This table covers 6 films with (10-10) faces. It shows band gap, surface energy relative to the bulk and H2 and electron affinity. These were computed with PBE, using GPAW 26.7.0.

```
crystal       crystal structure              film  band gap (eV)  surface energy against bulk and H2 (J/m²)  electron affinity (eV)
SiC(10-10)             wurtzite   8.0 Å, H-capped           2.98                                       -0.1                   1.993
SiGe(10-10)                R-3m   3.4 Å, H-capped           2.25                                        0.3                   2.981
C(10-10)               P6_3/mmc  13.1 Å, H-capped           1.98                                       -0.7                   0.912
GeSn(10-10)               P-3m1   3.8 Å, H-capped           0.38                                        0.3                   4.207
Ge(10-10)                   R-3   9.4 Å, H-capped           0.32                                        0.4                   4.167
Si3Sn(10-10)              P-3m1  14.0 Å, H-capped           0.19                                        0.1                   3.988
```

Compare electron affinity and surface energy relative to the bulk and H2. In most cases, the crystal with the larger electron affinity also has the higher surface energy relative to the bulk and H2. GeSn(10-10) and Ge(10-10) are one exception. The electron affinity of GeSn(10-10) is larger (4.207 eV against 4.167 eV). But its surface energy relative to the bulk and H2 is lower (0.3 J/m² against 0.4 J/m²). GeSn(10-10) has the largest electron affinity, at 4.207 eV. C(10-10) has the smallest, at 0.912 eV.